With PBEsol in the unnamed code, the elastic constant C13 and elastic constant C33 were calculated for 8 crystals of space group P3m1, and the table collects the results.

| crystal | C13 (GPa) | C33 (GPa) |
|---|---|---|
| Hg6TeSeS4 | 38.81 | 87.7 |
| Si7Ge5 | 35.85 | 177.7 |
| Rb2KNb3O9 | 51.25 | 218.8 |
| MgTiN2 | 78.78 | 409.0 |
| VMoSi2C4 | 157.10 | 409.0 |
| WGeC2 | 113.71 | 451.5 |
| Si5GeC6 | 58.93 | 527.7 |
| HfWCN | 120.25 | 788.7 |

As a tendency, crystals whose elastic constant C33 is higher also have a higher elastic constant C13. A counterexample is Si5GeC6, whose elastic constant C33 of 527.7 GPa is higher than the 409.0 GPa of VMoSi2C4, while its elastic constant C13, 58.93 GPa, is lower than the 157.10 GPa found for VMoSi2C4.